For this report I calculated the isotopically pure lattice thermal conductivity at 300 K, density and volume per atom of 8 crystals that contain gallium with PET-MAD-S 1.6, using UPET, and the results are collected in the table. The mean atomic mass follows from the formula of each crystal and was not obtained from the calculations.

| crystal | lattice thermal conductivity at 300 K, single isotopes (W/(m K)) | density (g/cm³) | mean atomic mass (u) | volume per atom (Å³) |
|---|---|---|---|---|
| Al2Ga2InN5 (Imm2) | 86 | 5.349 | 37.83 | 11.7 |
| Al2GaInN4 (R3m) | 71 | 5.137 | 36.82 | 11.9 |
| Al2GaIn2N5 (R3m) | 64 | 5.569 | 42.34 | 12.6 |
| AlGa3P4 (Amm2) | 47 | 3.679 | 45.01 | 20.3 |
| Ga5As3P2 (R3m) | 31 | 4.851 | 63.53 | 21.7 |
| Al2GaIn2As5 (R3m) | 19 | 4.824 | 72.79 | 25.1 |
| Ga2Se3 (Imm2) | 8 | 4.936 | 75.27 | 25.3 |
| Ga2Te3 (Imm2) | 5 | 5.428 | 104.45 | 32.0 |

Without exception, the ranking of these crystals by isotopically pure lattice thermal conductivity at 300 K is the reverse of their ranking by volume per atom.